The table below lists the refractive index, static permittivity and density of 9 crystals that contain oxygen. All values were calculated with r2SCAN in the unnamed code.

<table>
<tr><th>crystal</th><th>structure</th><th>long-wavelength refractive index</th><th>static relative permittivity</th><th>density (g/cm³)</th></tr>
<tr><td>InGaZnO4</td><td>R3m</td><td>2.02</td><td>10.58</td><td>6.4</td></tr>
<tr><td>Zr3SnO8</td><td>I-42m</td><td>2.22</td><td>66.01</td><td>6.3</td></tr>
<tr><td>GeO2</td><td>rutile</td><td>2.00</td><td>12.86</td><td>6.2</td></tr>
<tr><td>ZrO2</td><td>P4_2/nmc</td><td>2.25</td><td>55.85</td><td>6.0</td></tr>
<tr><td>ScNbO4</td><td>I4_1/a</td><td>2.27</td><td>32.81</td><td>5.1</td></tr>
<tr><td>SnO2</td><td>P3_221</td><td>1.86</td><td>7.50</td><td>5.0</td></tr>
<tr><td>Si2SnO6</td><td>C2</td><td>1.63</td><td>5.50</td><td>3.6</td></tr>
<tr><td>LiAlO2</td><td>R3m</td><td>1.69</td><td>7.47</td><td>2.7</td></tr>
<tr><td>SiO2</td><td>P3_221</td><td>1.54</td><td>4.47</td><td>2.6</td></tr>
</table>

Among the crystals in the table, InGaZnO4 has the highest density (6.4 g/cm³) and SiO2 has the lowest density (2.6 g/cm³). Looking down the table, one sees that the density mostly follows the static permittivity: crystals with a higher static permittivity usually have a higher density. ZrO2 is an exception to this trend: its static permittivity is higher than that of InGaZnO4 (55.85 against 10.58), yet its density is lower (6.0 g/cm³ against 6.4 g/cm³). The static permittivity hardly distinguishes SnO2 (7.50) from LiAlO2 (7.47), but the density does: 5.0 g/cm³ against 2.7 g/cm³.